Table of Debye temperature, Poisson's ratio and effective hole mass for crystals of three elements

Listed are 9 crystals of three elements with their Debye temperature, Poisson's ratio and effective hole mass, as calculated in GPAW 26.7.0 with PBEsol. The mean atomic mass was not calculated but followed from the formula.

```
crystal      structure  elastic Debye temperature (K)  Poisson's ratio  mean atomic mass (u)  hole mass (mₑ)
HfPtGe    half-Heusler                            281            0.324                 148.7            0.34
Tl2BrCl         P4/mmm                            134            0.325                 131.0            0.34
CdPbSe2         Pmn2_1                            169            0.337                 119.4            0.35
Zn2TeS           P-4m2                            271            0.304                  72.6            0.23
Al4Sb3As         I-42m                            301            0.273                  68.5            0.19
BeHgS2             R3m                            273            0.321                  68.4            0.34
AgGaS2           I-42d                            257            0.369                  60.4            0.32
AgGaS2           P-4m2                            261            0.364                  60.4            0.24
ZnBeS2           P-4m2                            475            0.276                  34.6            0.43
```

In most pairs of crystals, the one with the higher Debye temperature had the lower Poisson's ratio. Against this tendency, HfPtGe had a higher Debye temperature than Zn2TeS (281 K and 271 K) but a higher Poisson's ratio (0.324 and 0.304).

A further case was recorded for AgGaS2 (I-42d) and Tl2BrCl. Of the two, AgGaS2 (I-42d) had the higher Debye temperature, at 257 K against 134 K. Its Poisson's ratio, however, was higher: 0.369 for AgGaS2 (I-42d) against 0.325 for Tl2BrCl. A mean Debye temperature of 307 K was found for the 5 crystals that contain sulfur, and of 221 K for the others. At the top of the range in Debye temperature stood ZnBeS2 with 475 K, and at the bottom Tl2BrCl with 134 K.